## Calculated mean nearest-neighbour distance, density of states near the Fermi level and density of crystals of 5 elements

Below are 11 crystals of 5 elements. Their mean nearest-neighbour distance, density of states near the Fermi level and density were calculated with PBE. The program was CP2K. With PBE, calculated volumes usually come out slightly above measured values. As a result, densities come out slightly low.

| crystal | structure | mean nearest-neighbour distance (Å) | DOS within 0.2 eV of the Fermi level (states/eV per atom) | density (g/cm³) |
|---|---|---|---|---|
| Pd2Pt2Te2SeS | P3m1 | 2.7043 | 0.528 | 9.8 |
| ZrHfNb2MoN5 | Imm2 | 2.1865 | 0.361 | 9.3 |
| TiNbAl3RhRu4 | Amm2 | 2.5884 | 0.410 | 8.4 |
| Hf2Ti3SiCN3 | Imm2 | 2.1544 | 0.421 | 7.5 |
| CaZrNbPbO6 | F-43m | 2.2024 | 0.340 | 6.3 |
| CsLaTiNbO6 | F-43m | 2.1987 | 0.223 | 6.3 |
| Cu2AuAsSe3S | Cm | 2.3783 | 0.598 | 6.0 |
| Ga2Tl2SbAsP2 | Pmm2 | 2.5488 | 0.102 | 6.0 |
| BaSrZrNbO6 | F-43m | 2.2326 | 0.219 | 5.8 |
| KLaTiNbO6 | F-43m | 2.1551 | 0.208 | 5.4 |
| AlGaIn2As3N | R3m | 2.4019 | 0.122 | 5.0 |

As a rule, a higher density goes with a higher density of states near the Fermi level in this table. Not every pair follows the trend. For ZrHfNb2MoN5, the density is 9.3 g/cm³ and the density of states near the Fermi level is 0.361 states/eV per atom. For Cu2AuAsSe3S, they are 6.0 g/cm³ and 0.598 states/eV per atom. So ZrHfNb2MoN5 has the higher density but the lower density of states near the Fermi level. Compare Ga2Tl2SbAsP2 with KLaTiNbO6. The density is 6.0 g/cm³ for Ga2Tl2SbAsP2 and 5.4 g/cm³ for KLaTiNbO6. Ga2Tl2SbAsP2 thus has the higher density. Its density of states near the Fermi level is nevertheless lower, with 0.102 states/eV per atom versus 0.208 states/eV per atom. This is another exception. No crystal in the table has a density of states near the Fermi level above that of Cu2AuAsSe3S, which is 0.598 states/eV per atom. No crystal has one below that of Ga2Tl2SbAsP2, which is 0.102 states/eV per atom.